For this screening we calculated the volume per atom and density of 10 crystals that contain bismuth using SevenNet-l3i5 as implemented in SevenNet, and the results are collected in the table. The column with the mean atomic mass needs no calculation, since it follows from the chemical formula.

```
crystal     structure  volume per atom (Å³)  mean atomic mass (u)  density (g/cm³)
Ga2InBi3         P3m1                35.635                   147            6.844
Ba2PbBiS6        C2/m                27.995                    88            5.239
Al2BiSe4       P4/nnc                28.681                    83            4.787
VSi2BiS2         P4mm                17.679                    63            5.952
NiBiO3           R-3c                11.368                    63            9.222
La2TiBiO6      P4/mmm                15.164                    63            6.906
NbBiO4           Pnna                14.656                    61            6.909
LaScFeBiO6         R3                13.277                    54            6.812
KNb2BiO6         Amm2                13.787                    53            6.382
LiBiO3            R32                12.398                    53            7.069
```

At the top of the range, the volume per atom of Ga2InBi3 is largest, at 35.635 Å³. At the bottom sits NiBiO3, with 11.368 Å³. The volume per atom and the mean atomic mass follow each other fairly well. A larger volume per atom usually means a higher mean atomic mass. Compare KNb2BiO6 with NiBiO3: the volume per atom is larger for KNb2BiO6 (13.787 Å³ against 11.368 Å³), while the mean atomic mass is lower (53 u against 63 u). Of all the crystals, 6 contain oxygen. Their mean volume per atom is 13.442 Å³, against 27.497 Å³ for the remaining ones.